The table lists the mean nearest-neighbour distance and formation energy of 17 crystals of space group R3, calculated with SevenNet-0 in SevenNet. Mean atomic mass: computed from the formula, independent of the calculations.

| crystal | mean atomic mass (u) | mean nearest-neighbour distance (Å) | formation energy (eV/atom) |
|---|---|---|---|
| SrYTiB2O7 | 30 | 1.605 | −2.86 |
| TiAl3O6 | 22 | 1.895 | −2.95 |
| Ge3Sn3N8 | 49 | 1.914 | 0.15 |
| Ti3AlO6 | 27 | 1.954 | −2.92 |
| Mg2GeSnO6 | 34 | 1.979 | −2.13 |
| Mg2TiSnO6 | 31 | 1.993 | −2.54 |
| MgCdGeSnO6 | 42 | 1.995 | −1.74 |
| NaLiTa2O6 | 49 | 2.002 | −2.70 |
| LuScAlInO6 | 46 | 2.011 | −2.87 |
| Zn5CdO6 | 45 | 2.020 | −1.39 |
| LaSc2AlO6 | 35 | 2.032 | −3.33 |
| YIn3O6 | 53 | 2.170 | −2.08 |
| Zn3SeS2 | 57 | 2.382 | −0.77 |
| Zn3TeS2 | 65 | 2.424 | −0.64 |
| TaWMoP3 | 92 | 2.469 | −0.67 |
| Sc2GaInS6 | 47 | 2.517 | −1.18 |
| Li2TaNbSe6 | 76 | 2.518 | −0.77 |

Of the crystals listed, Li2TaNbSe6 has the largest mean nearest-neighbour distance (2.518 Å) and SrYTiB2O7 the smallest (1.605 Å). The table shows a broad positive relation between mean atomic mass and mean nearest-neighbour distance: a higher mean atomic mass usually accompanies a larger mean nearest-neighbour distance. Counter to this, Ge3Sn3N8 combines a higher mean atomic mass than LaSc2AlO6 (49 u against 35 u) with a smaller mean nearest-neighbour distance (1.914 Å against 2.032 Å). A further exception is YIn3O6. Its mean atomic mass of 53 u is higher than the 47 u of Sc2GaInS6, yet its mean nearest-neighbour distance of 2.170 Å is smaller than the 2.517 Å of Sc2GaInS6.

Calculations of this kind do not show whether all of these crystals can be made. Some of them exist only on paper.